Results for crystals of space group P-3m1 that contain nitrogen: volume per atom, transverse speed of sound, minimum optical phonon frequency and maximum zone-centre phonon frequency without LO shift

This memo covers 9 crystals of space group P-3m1 that contain nitrogen. For each one the table gives volume per atom, transverse speed of sound, minimum optical phonon frequency and maximum zone-centre phonon frequency without LO shift, as calculated with PBE in the unnamed code.

\begin{tabular}{lrrrr}
\hline
crystal & volume per atom (Å³) & transverse speed of sound (km/s) & min. optical phonon at Γ (cm⁻¹) & max. phonon at Γ, no LO shift (cm⁻¹) \\
\hline
Sc2VN3 & 10.36 & 5.914 & 157.7 & 613.7 \\
TiTaN2 & 10.43 & 4.411 & 186.5 & 520.8 \\
NbMoN2 & 10.47 & 4.907 & 188.2 & 579.9 \\
YAl2N3 & 10.53 & 4.865 & 132.9 & 699.3 \\
TaNbN2 & 10.91 & 4.087 & 170.7 & 529.7 \\
HfMoN2 & 11.03 & 4.085 & 147.2 & 540.5 \\
YGa2N3 & 11.42 & 3.314 & -170.1 & 597.7 \\
ZrTaN2 & 11.70 & 4.101 & 139.2 & 469.9 \\
YIn2N3 & 13.60 & 3.379 & 92.8 & 545.8 \\
\hline
\end{tabular}

The transverse speed of sound is highest for Sc2VN3, at 5.914 km/s, and lowest for YGa2N3, at 3.314 km/s. In most cases a larger volume per atom goes along with a lower transverse speed of sound. ZrTaN2 and HfMoN2 are a case where it does not hold. ZrTaN2 has 11.70 Å³ for volume per atom and HfMoN2 has 11.03 Å³, yet the transverse speed of sound of ZrTaN2 is higher, at 4.101 km/s against 4.085 km/s. Sc2VN3 and TiTaN2 have nearly the same volume per atom (10.36 Å³ and 10.43 Å³), but their values for transverse speed of sound differ clearly: 5.914 km/s against 4.411 km/s. For YAl2N3 4.865 km/s, YGa2N3 3.314 km/s, YIn2N3 3.379 km/s, with one element stepping down the periodic table, the transverse speed of sound does not follow a single direction. A quick note on the table: negative frequencies stand for imaginary ones. An imaginary frequency means the structure is not stable in this form.